**Computed values of volume per atom and density for crystals that contain boron**

For 16 crystals that contain boron, the volume per atom and density were obtained from PET-OMat-S calculations carried out with UPET, and the results are collected in the following table. The mean atomic mass given in the table is derived from the composition rather than from the calculations.

| crystal | structure | volume per atom (Å³) | mean atomic mass (u) | density (g/cm³) |
|---|---|---|---|---|
| Ga3InBAs5 | R3m | 22.892 | 71 | 5.15 |
| B4BiSbAs2 | P-42m | 16.711 | 65 | 6.51 |
| Y2B | R-3m | 25.953 | 63 | 4.02 |
| WB4 | Immm | 8.589 | 45 | 8.78 |
| AlGa4B3As4N4 | P3m1 | 14.126 | 43 | 5.10 |
| BAs | NiAs type | 12.672 | 43 | 5.62 |
| Fe2CoNiB2 | Cm | 8.895 | 42 | 7.81 |
| BaSnB2O6 | R-3 | 13.436 | 37 | 4.62 |
| Fe2CoNiB4 | Pmm2 | 7.902 | 34 | 7.16 |
| MnB | Pnma | 8.378 | 33 | 6.52 |
| Sc4InBN6 | P3m1 | 13.638 | 32 | 3.95 |
| Sc3BN4 | P3m1 | 12.721 | 25 | 3.29 |
| SrScB4C4 | P4/m | 10.545 | 22 | 3.53 |
| RbBC7 | Amm2 | 14.187 | 20 | 2.35 |
| Al7BN8 | Pm | 10.026 | 19 | 3.23 |
| LiSiBO4 | I-4 | 9.730 | 16 | 2.68 |

A higher mean atomic mass is usually accompanied by a higher density in this table. An exception is Y2B compared with Fe2CoNiB4. Its mean atomic mass is higher: 63 u versus 34 u. Its density is lower: 4.02 g/cm³ versus 7.16 g/cm³. Y2B has heavier atoms than Fe2CoNiB4 yet is less dense. The larger volume per atom, 25.953 Å³ against 7.902 Å³, accounts for this. The density ranges from 2.35 g/cm³ for RbBC7 to 8.78 g/cm³ for WB4. Splitting the table into the 3 crystals that contain scandium and the remainder gives mean densities of 3.59 g/cm³ and 5.35 g/cm³, respectively.